This table collects calculated surface energy, minimum direct gap, mean nearest-neighbour distance and ionisation energy for 7 films with (11-20) faces that contain iodine, obtained with PBEsol in VASP.

| crystal | crystal structure | film | surface energy (J/m²) | minimum direct gap (eV) | mean nearest-neighbour distance (Å) | ionisation energy (eV) |
|---|---|---|---|---|---|---|
| KSr2AsI2(11-20) | P-6m2 | 6.7 Å | 0.441 | 0.31 | 3.1677 | 2.66 |
| AgAuI2(11-20) | R3m | 4.6 Å | 0.085 | 1.55 | 2.6744 | 4.97 |
| Zn2AsI(11-20) | P3m1 | 8.3 Å | 0.255 | 1.57 | 2.4424 | 5.20 |
| Ag2IBr(11-20) | R3m | 4.5 Å | 0.108 | 2.04 | 2.6199 | 5.49 |
| ZnCdAsI(11-20) | R3m | 4.4 Å | 0.160 | 2.49 | 2.4622 | 5.64 |
| Zn2PI(11-20) | R3m | 4.0 Å | 0.285 | 2.79 | 2.3410 | 5.89 |
| KIO3(11-20) | R3m | 12.3 Å | 0.188 | 2.75 | 2.0135 | 5.97 |

The values of minimum direct gap span from 2.79 eV for Zn2PI(11-20) down to 0.31 eV for KSr2AsI2(11-20). In general, the ionisation energy is higher where the minimum direct gap is larger.

Zn2PI(11-20) has a larger minimum direct gap than KIO3(11-20), 2.79 eV against 2.75 eV. Its ionisation energy is nevertheless lower, 5.89 eV against 5.97 eV. The 3 crystals that contain arsenic have a mean minimum direct gap of 1.46 eV. The others have a mean minimum direct gap of 2.28 eV.